### Point defects in crystals that contain iridium: defect formation energy, maximum shift of a host atom and outward shift of the neighbours

The table below lists the defect formation energy, maximum shift of a host atom and outward shift of the neighbours of 12 point defects in crystals that contain iridium, calculated with PBEsol in the unnamed code.

```
crystal      crystal structure                                                    defect  defect formation energy (eV)  max. shift of a host atom (Å)  mean outward shift of neighbours (Å)
TiIr2WO8                  Immm  O vacancy (next to 1 Ir, 1 Ti and 1 W), cell of 23 atoms                           3.8                           0.60                                  -0.3
ZnAlIr4B4                 C2/m                Ir vacancy (site 1 of 2), cell of 29 atoms                           2.9                           0.47                                  -0.2
Sr3Ir2O7                  Ccce                 O vacancy (site 1 of 3), cell of 47 atoms                           3.8                           0.32                                  -0.3
IrGeP                   Pmn2_1                              Ge vacancy, cell of 23 atoms                           2.9                           0.30                                   0.0
Zr2PtIr3Si4              P-4m2                Ir vacancy (5-fold site), cell of 39 atoms                           2.3                           0.28                                  -0.3
Ti5Ir6Mo                    Pm                Ir vacancy (site 4 of 6), cell of 23 atoms                           2.4                           0.23                                   0.0
CoIrSiGe                  P2_1                              Si vacancy, cell of 31 atoms                           1.8                           0.21                                   0.0
Pt6RhIr                  P-6m2                Pt vacancy (site 1 of 2), cell of 23 atoms                           1.0                           0.12                                  -0.1
LaIrSi3                   I4mm                              Ir vacancy, cell of 44 atoms                           3.7                           0.12                                  -0.1
ThIr2Si2                P4/nmm                Ir vacancy (4-fold site), cell of 29 atoms                           2.8                           0.09                                  -0.1
Ti4Ni3IrSi4                 Pm         Ir-on-Ni antisite (site 3 of 3), cell of 24 atoms                          -0.2                           0.09                                   0.0
AlIr                 CsCl type                       Al-on-Ir antisite, cell of 64 atoms                           0.2                           0.05                                   0.0
```

- The maximum shift of a host atom is largest for the O vacancy in TiIr2WO8 and smallest for the Al-on-Ir antisite in AlIr, at 0.60 Å and 0.05 Å respectively.
- Crystals with a higher defect formation energy tend to have a larger maximum shift of a host atom as well.
- Compare the Ir vacancy in LaIrSi3 and the Ir vacancy in Zr2PtIr3Si4: the defect formation energy is 3.7 eV for the Ir vacancy in LaIrSi3 and 2.3 eV for the Ir vacancy in Zr2PtIr3Si4, so the Ir vacancy in LaIrSi3 has the higher defect formation energy. Its maximum shift of a host atom, however, is smaller: 0.12 Å against 0.28 Å.
- The tendency fails for the Ir vacancy in ThIr2Si2 and the Si vacancy in CoIrSiGe too. Although the defect formation energy of the Ir vacancy in ThIr2Si2, 2.8 eV, is higher than that of the Si vacancy in CoIrSiGe, 1.8 eV, the maximum shift of a host atom of the Ir vacancy in ThIr2Si2, 0.09 Å, is smaller than that of the Si vacancy in CoIrSiGe, 0.21 Å.